Listed below are 13 sulfur vacancies in crystals that contain sulfur with their outward shift of the neighbours, gap between filled and empty levels and maximum shift of a host atom. The values were calculated in Quantum ESPRESSO 7.5 at the PBE level.

```
crystal,crystal structure,defect,mean outward shift of neighbours (Å),gap between filled and empty levels (eV),max. shift of a host atom (Å)
Zn3Cd2SeS4,R3m,"S vacancy (site 1 of 4), cell of 29 atoms",-0.03,0.61,0.926
HfSn3S8,R-3m,"S vacancy (next to 1 Hf and 2 Sn), cell of 23 atoms",0.16,0.04,0.522
SnS2,Fd-3m,"S vacancy, cell of 23 atoms",0.11,0.49,0.451
ZrHf2S6,–,"S vacancy (next to 2 Hf and 1 Zr), sheet, cell of 26 atoms",0.33,0.00,0.341
MoSeS,–,"S vacancy, sheet, cell of 35 atoms",0.00,0.95,0.076
Zr2HfGeS8,P-42m,"S vacancy (4-fold site), cell of 23 atoms",-0.48,0.88,0.480
ScCuS2,P3m1,"S vacancy (3-fold site), cell of 35 atoms",-0.66,1.26,0.689
Pb4TeSeS2,R3m,"S vacancy (site 2 of 2), −2% biaxial strain in the (0001) plane, cell of 31 atoms",-0.04,0.00,0.105
CdS,wurtzite,"S vacancy, −1.6% biaxial strain in the (0001) plane, cell of 35 atoms",-0.23,1.57,0.621
Zn2Cd3SeS4,R3m,"S vacancy (site 2 of 4), cell of 29 atoms",0.04,0.99,0.811
BaHfS3,cubic perovskite,"S vacancy, cell of 39 atoms",0.13,0.00,0.259
Cd4HgS5,R3m,"S vacancy (site 1 of 5), cell of 29 atoms",-0.26,0.79,0.590
Hf2P2S,P-3m1,"S vacancy, cell of 29 atoms",0.17,0.00,0.266
```

Averaged over the 5 crystals that contain hafnium, the gap between filled and empty levels was 0.18 eV. For the rest it was 0.83 eV. In most cases, a larger gap between filled and empty levels went with a smaller outward shift of the neighbours. The S vacancy in SnS2 and the S vacancy in Pb4TeSeS2 went against this. With a gap between filled and empty levels of 0.49 eV, the S vacancy in SnS2 exceeded the S vacancy in Pb4TeSeS2, at 0.00 eV, yet the outward shift of the neighbours of the S vacancy in SnS2 was 0.11 Å and thus larger than the -0.04 Å of the S vacancy in Pb4TeSeS2.